Here you will find 9 crystals of space group P4/mmm with their Debye temperature and maximum zone-centre phonon frequency without LO shift, each value calculated using MACE-MPA-0+D3(BJ) as implemented in MACE.

```
crystal    elastic Debye temperature (K)  max. phonon at Γ, no LO shift (cm⁻¹)
CuAgCl2                           153.25                                   237
Ba2YBiO6                          404.23                                   655
Ba2TiPbO6                         447.64                                   670
Sr2InSbO6                         457.42                                   733
BaTiSO2                           474.52                                   359
SrCaHf2O6                         497.83                                   847
NaLaZr2O6                         504.15                                   789
KLaSn2O6                          514.08                                   737
Cs2TaNbO6                         522.79                                   686
```

The Debye temperature spans a range from 153.25 K for CuAgCl2 up to 522.79 K for Cs2TaNbO6, which mark the lowest and highest values in the set. There is a general tendency for a higher Debye temperature to go with a higher maximum zone-centre phonon frequency without LO shift. Do not expect it to hold for every pair. A case that breaks the pattern is Cs2TaNbO6. Its Debye temperature of 522.79 K is higher than the 497.83 K of SrCaHf2O6, and yet its maximum zone-centre phonon frequency without LO shift, at 686 cm⁻¹, is lower than the 847 cm⁻¹ of SrCaHf2O6. These results do not show that every listed crystal can be made. Several may exist only on paper.